Calculated lattice parameter a, elastic constant C44 and Poisson's ratio of crystals of space group P-6m2 that contain tellurium

The table lists the lattice parameter a, elastic constant C44 and Poisson's ratio of 7 crystals of space group P-6m2 that contain tellurium, calculated with PET-OMat-S+D3(BJ) in UPET 0.3.1.

| crystal | a (Å) | C44 (GPa) | Poisson's ratio |
|---|---|---|---|
| WMoTe2S2 | 3.32 | 21.1 | 0.2326 |
| WMoTe2Se2 | 3.39 | 19.9 | 0.2380 |
| Ga2TeS | 3.85 | 11.5 | 0.2021 |
| GaTlTeSe | 4.09 | 10.6 | 0.2627 |
| In2TeSe | 4.19 | 7.5 | 0.2992 |
| AlInTe2 | 4.20 | 10.5 | 0.2642 |
| InTe | 4.33 | 10.6 | 0.2746 |

Among the crystals listed, In2TeSe has the highest Poisson's ratio, at 0.2992, and Ga2TeS the lowest Poisson's ratio, at 0.2021. As the elastic constant C44 increases, the Poisson's ratio tends to decrease. One departure from the trend concerns WMoTe2S2 and Ga2TeS. The elastic constant C44 is 21.1 GPa for WMoTe2S2 and 11.5 GPa for Ga2TeS, while the Poisson's ratio is 0.2326 and 0.2021 respectively, so the Poisson's ratio of WMoTe2S2 is higher. A mean Poisson's ratio of 0.2793 applies to the 3 crystals that contain indium, while the rest average 0.2339.